r2SCAN+D3(BJ)-ATM calculations in the unnamed plane-wave code supply the minimum direct gap, volume per atom and minimum optical phonon frequency for the 9 crystals that contain gallium of this table.

```
crystal	structure	minimum direct gap (eV)	volume per atom (Å³)	min. optical phonon at Γ (cm⁻¹)
GaAs	wurtzite	1.1	22.49	60.09
GaSe	R3m	1.5	24.73	59.35
GaSe	P6_3mc	1.5	24.75	11.83
GaAl3As4	Amm2	1.6	22.61	69.20
AlGaSe5	I-4	2.1	24.47	93.12
GaAlP2	P3m1	2.1	20.22	95.63
GaCuO2	R-3m	2.2	10.82	132.34
Ga2S3	Cc	2.4	21.53	73.80
Al5GaP6	P31m	2.5	20.31	102.70
```

Of the crystals listed, GaCuO2 has the highest minimum optical phonon frequency, at 132.34 cm⁻¹, and GaSe (P6_3mc) the lowest, at 11.83 cm⁻¹. As a rule, the minimum optical phonon frequency is lower where the volume per atom is larger, with some exceptions. One exception is AlGaSe5. It has a larger volume per atom than GaAs, 24.47 Å³ against 22.49 Å³, but a higher minimum optical phonon frequency, 93.12 cm⁻¹ against 60.09 cm⁻¹.